### Calculated minimum direct gaps of crystals of space group P2_1

For 7 crystals of space group P2_1, the minimum direct gaps were calculated with GLLB-SC, using GPAW, and the results are collected in the table. The structures used here had been relaxed beforehand with a different method, r2SCAN. The mean atomic mass in the table is not a calculated result but follows directly from the formula.

| crystal | mean atomic mass (u) | minimum direct gap (eV) |
|---|---|---|
| ZrTiO4 | 34 | 4.69 |
| SnSiO4 | 35 | 5.94 |
| Zn2SiGeN4 | 36 | 4.24 |
| AlGaInN3 | 42 | 2.99 |
| HfTiO4 | 48 | 4.62 |
| HfNbNO3 | 56 | 4.48 |
| ZrHfO4 | 56 | 6.79 |

Of all crystals in the table, ZrHfO4 has the largest minimum direct gap, at 6.79 eV, and AlGaInN3 the smallest, at 2.99 eV. Sorting by mean atomic mass does not put the minimum direct gap values into any recognisable order. The 3 crystals that contain nitrogen have a mean minimum direct gap of 3.90 eV, the others one of 5.51 eV.